## Volume per atom and density of crystals of space group Cmmm that contain carbon

Collected here are 9 crystals of space group Cmmm that contain carbon together with their volume per atom and density, as calculated in Quantum ESPRESSO 7.5 with PBEsol. The mean atomic mass listed here follows from the formula and is not an outcome of the calculations.

| crystal | mean atomic mass (u) | volume per atom (Å³) | density (g/cm³) |
|---|---|---|---|
| Hf4CN | 123 | 15.5 | 13.20 |
| TiTa5C6 | 85 | 10.8 | 13.15 |
| Ta3AlC4 | 77 | 10.6 | 12.07 |
| TaNb2C3 | 67 | 11.0 | 10.16 |
| HfTiC2 | 63 | 11.6 | 8.94 |
| Zr4CN | 65 | 16.2 | 6.69 |
| Mo2Si2CN | 46 | 11.5 | 6.57 |
| Ti4CN | 36 | 12.4 | 4.84 |
| ScTi3C4 | 30 | 10.4 | 4.72 |

- The density ranges from 4.72 g/cm³ for ScTi3C4 up to 13.20 g/cm³ for Hf4CN.
- The mean atomic mass and the density largely go together: a higher mean atomic mass usually comes with a higher density.
- Not every pair fits, however. Compared with HfTiC2, Zr4CN has the higher mean atomic mass, 65 u against 63 u, and still its density of 6.69 g/cm³ is lower than the 8.94 g/cm³ of HfTiC2.
- That Zr4CN is less dense than HfTiC2 despite its heavier atoms is explained by its larger volume per atom, 16.2 Å³ compared with 11.6 Å³. Because density equals the mean atomic mass over the volume per atom, the extra room wins.
- Averaged over the 3 crystals that contain tantalum, the density comes to 11.79 g/cm³. For the remaining crystals the mean is 7.49 g/cm³.
- Along the series Ti4CN 4.84 g/cm³, Zr4CN 6.69 g/cm³, Hf4CN 13.20 g/cm³, in which a single element moves down its group, the density rises at each step.